The net spin moment per atom, longitudinal speed of sound and volume per atom of 8 crystals that contain ruthenium were computed at the r2SCAN level with the unnamed code. The table below collects the results.

```
crystal     structure  net moment per atom (μB)  longitudinal speed of sound (km/s)  volume per atom (Å³)
Sr3Zr2RuO9      P-3m1                     0.133                                7.01                13.475
FeCoRuGe        F-43m                     1.250                                5.92                12.521
Ba2AlRuO6       Fm-3m                     0.300                                6.81                12.315
Sr3Ti2RuO9      P-3m1                     0.133                                7.75                11.976
FeCoRuGe         P3m1                     1.256                                6.11                12.487
BaCaAlRuO6      F-43m                     0.300                                7.57                11.628
TiAlRu           I4mm                     0.323                                6.69                14.685
FeCoRuGe         R-3m                     1.250                                6.00                12.493
```

- Crystals with a larger net spin moment per atom mostly had a lower longitudinal speed of sound.
- One exception was FeCoRuGe (P3m1): its net spin moment per atom was larger than that of FeCoRuGe (F-43m) (1.256 μB against 1.250 μB), yet its longitudinal speed of sound was higher (6.11 km/s against 5.92 km/s).
- Of all entries, the longitudinal speed of sound of Sr3Ti2RuO9 was highest (7.75 km/s), and that of FeCoRuGe (F-43m) was lowest (5.92 km/s).